Using PBEsol in CP2K, we calculated the effective electron mass and band gap of 12 crystals that contain gallium, and the results are listed below. The column for mean atomic mass is taken from the formula of each crystal, not from the calculations.

```
crystal    structure  mean atomic mass (u)  electron mass (mₑ)  band gap (eV)
Al3GaO6           Cm                  24.7                0.35          3.588
Y3GaO6            R3                  43.2                0.44          4.168
Ba2VGaO6       Fm-3m                  49.1                1.64          1.490
Ga3AlAs4        Pmm2                  67.0                0.03          0.542
MnGa2O4       spinel                  36.9                0.25          0.856
Al6GaAs6P       Imm2                  50.9                0.40          1.339
Ga5InN6           Cm                  45.6                0.13          1.183
LiGaSiO4        C2/m                  24.1                0.41          3.444
Al2GaInO6         Cm                  33.5                0.29          2.675
GaPO4         P3_121                  27.4                0.50          4.452
AlGa2N3       Cmc2_1                  34.7                0.22          2.592
GaF3            R-3c                  31.7                0.51          4.727
```

In most cases, the crystals with a larger band gap also show a larger effective electron mass. Exceptions exist. Take Al3GaO6: its band gap, 3.588 eV, is larger than that of Ba2VGaO6, 1.490 eV. Yet its effective electron mass, 0.35 mₑ, is smaller than that of Ba2VGaO6, 1.64 mₑ. The table spans effective electron mass values from 0.03 mₑ for Ga3AlAs4 up to 1.64 mₑ for Ba2VGaO6.

Band gaps calculated with PBEsol tend to fall short of measured band gaps.